For 7 crystals that contain titanium we computed the formation energy and minimum direct gap with r2SCAN in GPAW 26.7.0, and the results are collected in the table. We list the mean atomic mass as well, but it is fixed by the formula and not computed in these runs.

| crystal | mean atomic mass (u) | formation energy (eV/atom) | minimum direct gap (eV) |
|---|---|---|---|
| TiSiO4 (F-43m) | 23.32 | -3.031 | 4.79 |
| HfTiPb2O6 (R3m) | 73.68 | -2.628 | 3.13 |
| ZrTiPb2O6 (Pmm2) | 64.95 | -2.615 | 2.70 |
| SrTiO3 (Imma) | 36.70 | -3.436 | 2.32 |
| TiGeO4 (P2_1/c) | 30.75 | -2.518 | 1.94 |
| HfTi2Pb3S9 (Cmmm) | 78.96 | -1.048 | 0.58 |
| TiSnS4 (Imma) | 49.14 | -0.961 | 0.30 |

In the formation energy column the two ends are TiSnS4 and SrTiO3: TiSnS4 has the highest formation energy with -0.961 eV/atom, and SrTiO3 the lowest formation energy with -3.436 eV/atom. Crystals with a larger minimum direct gap tend to have a lower formation energy, though this is not a strict rule. Compare HfTiPb2O6 with SrTiO3. Although HfTiPb2O6 has a larger minimum direct gap (3.13 eV versus 2.32 eV), its formation energy is higher (-2.628 eV/atom versus -3.436 eV/atom).